Using VASP, the lattice parameter a, formation energy and density of states near the Fermi level of the 6 crystals of space group P4/mbm that contain molybdenum collected in this table were computed with PBEsol. No calculation is involved in the mean atomic mass, which follows from the composition given by the formula.

| crystal | mean atomic mass (u) | a (Å) | formation energy (eV/atom) | DOS within 0.2 eV of the Fermi level (states/eV per atom) |
|---|---|---|---|---|
| MnMo2B2 | 53.69 | 5.745 | -0.512 | 0.5 |
| Mo3B2 | 61.89 | 5.988 | -0.430 | 0.5 |
| Mo3P2 | 69.96 | 6.630 | -0.364 | 0.8 |
| Ga2Mo3 | 85.46 | 6.699 | 0.035 | 0.7 |
| Al2Mo3 | 68.36 | 6.725 | 0.045 | 0.8 |
| Mo3C2 | 62.37 | 6.071 | 0.179 | 0.6 |

Of all entries, MnMo2B2 has the smallest lattice parameter a at 5.745 Å, whereas Al2Mo3 reaches 6.725 Å, the largest lattice parameter a listed. Crystals with a larger lattice parameter a tend to have a higher density of states near the Fermi level as well. This does not hold for Ga2Mo3 compared with Mo3P2. With a larger lattice parameter a, 6.699 Å versus 6.630 Å, Ga2Mo3 nonetheless has a lower density of states near the Fermi level, 0.7 states/eV per atom versus 0.8 states/eV per atom.